Using Quantum ESPRESSO at the PBEsol level, the band gap and formation energy were computed for 10 crystals of space group Pm that contain iodine, and the table below reports them.

| crystal | band gap (eV) | formation energy (eV/atom) |
|---|---|---|
| MgZnCd2As2I2 | 0.000 | -0.35 |
| AgAu3Hg4Te4I4 | 0.446 | -0.16 |
| Cs2Rb2IN | 0.000 | -0.22 |
| BaPbIClF2 | 3.338 | -2.42 |
| CsRbGe2I6 | 2.050 | -0.98 |
| BaSrIClF2 | 4.282 | -3.14 |
| Ba2SrPbI2Cl2F4 | 3.806 | -2.78 |
| Ag3AuHg4Te4I4 | 0.828 | -0.21 |
| Cr2Hg4As3I3 | 0.000 | 0.02 |
| Ba2C2S2IN2Cl | 3.940 | -1.02 |

Across the table, crystals with a higher formation energy mostly have a smaller band gap, although the link is not strict. Not every pair fits the tendency. The formation energy of AgAu3Hg4Te4I4 (-0.16 eV/atom) is higher than that of MgZnCd2As2I2 (-0.35 eV/atom), but the band gap of AgAu3Hg4Te4I4, 0.446 eV, is larger than the 0.000 eV found for MgZnCd2As2I2. Averaged over the 4 crystals that contain barium, the band gap is 3.841 eV. For the rest of the table the mean is 0.554 eV. Whether every crystal listed here can actually be made is not something these calculations reveal, and some are known only as hypothetical structures.